We calculated the volume per atom and density of 11 crystals that contain sulfur at the MACE-MPA-0 level with MACE 0.3.16. The values are listed in the table below.

```
crystal     structure  volume per atom (Å³)  density (g/cm³)
HfCdCu2S4       I-42m                21.791              5.2
Cu2HgGeS4        Ama2                20.808              5.3
YTaS4           P-4m2                20.614              5.3
HfPbSO2        P4/mmm                17.962              8.3
MgZnSeS          P3m1                23.538              3.5
AlAuS2           R-3m                19.903              6.0
Re2SbS2        P2_1/m                18.507             10.0
Zn2Be2Te3S         Cm                23.656              4.9
BaMo6S8           R-3                19.992              5.4
Ag2SO4           Fddd                14.633              5.1
Zn4SeS3          P3m1                21.084              4.3
```

On the whole, the density tends to be lower where the volume per atom is larger. BaMo6S8 and Ag2SO4 depart from this trend: BaMo6S8 has the larger volume per atom (19.992 Å³ against 14.633 Å³), yet its density is higher (5.4 g/cm³ against 5.1 g/cm³). The mean atomic mass is 64.63 u for BaMo6S8 and 44.54 u for Ag2SO4. This difference outweighs the larger volume per atom of BaMo6S8, which is why BaMo6S8 is the denser crystal, density being the ratio of mean atomic mass to volume per atom.